Table of density and effective electron mass for crystals of space group Pm

The following table gives the density and effective electron mass for 14 crystals of space group Pm. The values are results of PBE calculations run in VASP.

| crystal | density (g/cm³) | electron mass (mₑ) |
|---|---|---|
| Hf3Ge3N8 | 6.96 | 0.287 |
| HfSi3Pb2N8 | 6.76 | 0.370 |
| Hf3Si3N8 | 6.38 | 0.635 |
| Ba3SrZr4O12 | 5.86 | 0.575 |
| ZrHfSi2O8 | 5.68 | 1.911 |
| Ge5SnN8 | 5.26 | 0.202 |
| Si2GeSn3N8 | 5.08 | 0.224 |
| ZnCd3Se2S2 | 4.93 | 0.091 |
| Al3Ga2InN6 | 4.90 | 0.209 |
| SiGe5N8 | 4.84 | 0.269 |
| Ge2TeS | 4.82 | 0.241 |
| Mg3Zn4CdO8 | 4.65 | 0.219 |
| AlGaIn2As2P2 | 4.47 | 0.043 |
| Al5GaSb4As2 | 4.18 | 0.075 |

In general, the effective electron mass is larger where the density is higher. Against this tendency, Hf3Ge3N8 has a higher density than ZrHfSi2O8 (6.96 g/cm³ and 5.68 g/cm³) but a smaller effective electron mass (0.287 mₑ and 1.911 mₑ). Another case of this kind concerns Ge5SnN8 and SiGe5N8. The density of Ge5SnN8, at 5.26 g/cm³, is higher than the 4.84 g/cm³ found for SiGe5N8. Nevertheless, its effective electron mass is smaller, with 0.202 mₑ compared with 0.269 mₑ.